This table covers 10 crystals of space group P4/mmm. Listed are density of states near the Fermi level and maximum atomic spin moment, calculated at the PBEsol level with SIESTA. Before the calculations, each structure was relaxed with PBE.

```
crystal    DOS within 0.2 eV of the Fermi level (states/eV per atom)  max. spin moment of an atom (μB)
Mg2VMnO6                                                         0.2                              2.68
La2TiFeO6                                                        0.3                              2.97
NbRuPb2O6                                                        0.3                              0.77
La2TiVO6                                                         0.5                              1.35
Al2CoCu                                                          0.5                              0.31
Ba2CrNiO6                                                        0.6                              0.94
SrCoCO2                                                          0.7                              0.79
Fe3CoNi2                                                         0.9                              2.70
Fe4Co3Pt                                                         0.9                              2.86
Ba2MnNiO6                                                        1.0                              2.33
```

- Density of states near the Fermi level does not follow maximum atomic spin moment in any clear way across this table.
- Maximum atomic spin moment is largest for La2TiFeO6 (2.97 μB) and smallest for Al2CoCu (0.31 μB).
- A similar maximum atomic spin moment does not mean a similar density of states near the Fermi level: Mg2VMnO6 and Fe3CoNi2 have 2.68 μB and 2.70 μB, but 0.2 states/eV per atom and 0.9 states/eV per atom.
- Mean maximum atomic spin moment is 2.84 μB for the 3 crystals that contain iron and 1.31 μB for the rest.